# Calculated band gaps of crystals of space group Fd-3m that contain oxygen

The following table contains the band gaps of 10 crystals of space group Fd-3m that contain oxygen. None of the values are measured. They were obtained from calculations with PBEsol in FLEUR. Structural relaxation was done separately, with PBE, before the properties were calculated. While the other quantities were calculated, the mean atomic mass is obtained simply from the formula.

```
crystal   mean atomic mass (u)  band gap (eV)
TiO2                      26.6            3.2
CuO2                      31.8            0.0
Y2Ti2O7                   35.0            2.8
FeNiO2                    36.6            0.0
Y2Zr2O7                   42.9            2.8
La2Zr2O7                  52.0            3.9
Cd2Sb2O7                  52.8            0.4
Y2Hf2O7                   58.8            3.1
AuO2                      76.3            0.0
Ta2Pb2O7                  80.8            1.7
```

Of the crystals listed, 3 contain yttrium. Their mean band gap is 2.9 eV, while the mean for all others is 1.3 eV. Knowing the band gap of a crystal in this table does not allow a reliable guess at its mean atomic mass.

It is common for PBEsol to give band gaps smaller than those measured.